# Band gaps of crystals that contain indium

The table lists the band gaps of 7 crystals that contain indium, as calculated with rVV10 in Quantum ESPRESSO. Prior to these calculations, the structures had been relaxed with PBEsol. The mean atomic mass is not a calculated result but follows from the formula.

```
crystal               band gap (eV)  mean atomic mass (u)
Cs2NaInCl6 (Fm-3m)             3.07                  61.6
Sc6AlInN8 (P-42m)              2.16                  32.7
Y6AlInN8 (P-42m)               0.65                  49.2
GaInN2 (Pmc2_1)                0.47                  53.1
In3Sb2P (P3m1)                 0.00                 103.2
AlGaIn2Bi2As2 (Pmm2)           0.00                 111.8
In2CN (R-3m)                   0.00                  63.9
```

Where the band gap is larger, the mean atomic mass is usually lower. This does not hold for Cs2NaInCl6 and Y6AlInN8. The band gap of Cs2NaInCl6 is larger, 3.07 eV against 0.65 eV, while its mean atomic mass is higher, 61.6 u against 49.2 u.